We calculated the densities of states near the Fermi level for 10 crystals that contain ruthenium, using rSCAN in VASP, and collected the results in the table that follows. Before any of this, the structures had been relaxed with a different method, PBE. We didn't calculate the mean atomic mass. You can read it off the chemical formula.

```
crystal              DOS within 0.2 eV of the Fermi level (states/eV per atom)  mean atomic mass (u)
Ru2Mo (cubic Laves)                                                       1.36                  99.4
SrRuO3 (Cmcm)                                                             0.56                  47.3
Ba2TiRuO6 (P4/mmm)                                                        0.15                  52.0
RuBiO3 (R3m)                                                              0.32                  71.6
RuGeSe4 (Cmmm)                                                            0.75                  81.6
NbRu2 (cubic Laves)                                                       1.19                  98.3
Ru2W (cubic Laves)                                                        1.27                 128.7
Ta3NbRu4 (I4/mmm)                                                         0.81                 130.0
ZrHfRu3N5 (Imm2)                                                          0.40                  64.3
TaRu2 (cubic Laves)                                                       1.19                 127.7
```

Looking across the table, a higher density of states near the Fermi level tends to come with a higher mean atomic mass. Compare Ru2Mo with Ta3NbRu4. The density of states near the Fermi level is higher for Ru2Mo (1.36 states/eV per atom against 0.81 states/eV per atom), but the mean atomic mass of Ru2Mo is lower (99.4 u against 130.0 u). Of all the crystals here, the density of states near the Fermi level is highest for Ru2Mo (1.36 states/eV per atom) and lowest for Ba2TiRuO6 (0.15 states/eV per atom).